### Values of band gaps in crystals that contain potassium

Here are 11 crystals that contain potassium with their band gaps. The values were calculated with PBE, using SIESTA. The structures were not relaxed with the same method. That step had been done with LDA beforehand. I should add that the mean atomic mass was not calculated in the runs. You get it from the formula alone.

```
crystal	structure	band gap (eV)	mean atomic mass (u)
K3P	P6_3/mmc	0.42	37
K5AuSbP	P6_3mc	0.84	68
K3Bi	P6_3/mmc	0.22	82
KMo3S3	P6_3/m	0.00	60
K3As	P6_3/mmc	0.31	48
K5AuBiP	P6_3mc	0.58	79
KLaSn2O6	P4/mmm	1.63	51
K3Sb	P6_3/mmc	0.60	60
K5AuAsP	P6_3mc	0.70	62
K3NaS2	Fd-3m	1.95	34
K3N	P6_3/mmc	0.00	33
```

Take K3N 0.00 eV, K3P 0.42 eV, K3As 0.31 eV, K3Sb 0.60 eV, K3Bi 0.22 eV. Only one element is replaced each time, by the next one down the same group, yet the band gap goes up at some steps and down at others. I could not find any clear connection between the mean atomic mass and the band gap in these crystals.